For 12 crystals that contain ruthenium, the table gives densities of states near the Fermi level. The values come from RPBE calculations run in SIESTA. The structures used here had earlier been relaxed with PBEsol. The mean atomic mass is not a calculated result. It follows from the formula.

| crystal | structure | mean atomic mass (u) | DOS within 0.2 eV of the Fermi level (states/eV per atom) |
|---|---|---|---|
| AlRhRu | P3m1 | 76.99 | 0.688 |
| Ti2Al3IrRu4 | P4mm | 77.32 | 0.475 |
| Nb2Co3Ru3 | P-4m2 | 83.23 | 1.086 |
| RuRe | P3m1 | 143.64 | 0.755 |
| HfNiRuSi2 | I-4m2 | 78.88 | 0.452 |
| Sr2RuSnO6 | Fm-3m | 49.10 | 0.407 |
| Fe2PdRu | Pmmm | 79.80 | 1.062 |
| FeRu3 | P6_3/mmc | 89.76 | 0.876 |
| Sr2NbRuO6 | C2/m | 46.52 | 0.328 |
| MnRu3 | P6_3/mmc | 89.54 | 0.931 |
| HfRuSn2O6 | P4/mmm | 61.30 | 0.351 |
| NiRuSi2 | P4/mmm | 53.98 | 0.346 |

Of all entries, Nb2Co3Ru3 has the highest density of states near the Fermi level (1.086 states/eV per atom) and Sr2NbRuO6 the lowest (0.328 states/eV per atom). On the whole, density of states near the Fermi level follows mean atomic mass: where the mean atomic mass is higher, the density of states near the Fermi level tends to be higher. RuRe and Nb2Co3Ru3 go against this: RuRe has the higher mean atomic mass of the two (143.64 u against 83.23 u), yet its density of states near the Fermi level is lower, 0.755 states/eV per atom against 1.086 states/eV per atom. Another case runs against the tendency. The mean atomic mass of HfNiRuSi2 (78.88 u) is higher than that of AlRhRu (76.99 u), whereas the density of states near the Fermi level of HfNiRuSi2 (0.452 states/eV per atom) is lower than the density of states near the Fermi level of AlRhRu (0.688 states/eV per atom). Close in mean atomic mass, at 78.88 u and 79.80 u, the crystals HfNiRuSi2 and Fe2PdRu are far apart in density of states near the Fermi level, at 0.452 states/eV per atom and 1.062 states/eV per atom.